**Band gap and ionisation energy across films with (110) faces**

The table below lists band gap and ionisation energy for 10 films with (110) faces, all calculated with PBEsol in VASP 6.6.1.

| crystal | crystal structure | film | band gap (eV) | ionisation energy (eV) |
|---|---|---|---|---|
| BaLi4P2(110) | I4_1/amd | 8.2 Å | 0.2 | 3.365 |
| YSc4GaN6(110) | – | 9 Å, Ga at the surface | 0.3 | 4.378 |
| CdSnAs2(110) | I-42d | 4.3 Å | 1.1 | 5.284 |
| SiSn(110) | zinc blende | 8.5 Å, H-capped | 1.1 | 4.553 |
| ZnGeP2(110) | I-42d | 3.8 Å | 1.3 | 5.691 |
| Al2Ga5N7(110) | – | 11 Å, Al at the surface | 1.6 | 5.482 |
| ZnSe(110) | – | 8 Å, Se at the surface | 1.9 | 5.695 |
| MgO(110) | – | 12 Å, Mg at the surface | 2.1 | 4.672 |
| ZnF2(110) | rutile | 10.0 Å | 3.0 | 8.035 |
| CsBr(110) | CsCl type | 6.0 Å | 4.0 | 5.293 |

The ionisation energy of ZnF2(110) is highest in the table at 8.035 eV, while that of BaLi4P2(110) is lowest at 3.365 eV. There is a general tendency for a higher ionisation energy to come with a larger band gap. ZnGeP2(110) and MgO(110) don't fit this. The ionisation energy of ZnGeP2(110) is higher (5.691 eV vs. 4.672 eV), but its band gap of 1.3 eV is smaller than the 2.1 eV of MgO(110). CdSnAs2(110) and CsBr(110) sit side by side in ionisation energy, at 5.284 eV and 5.293 eV, but come apart in band gap, at 1.1 eV and 4.0 eV.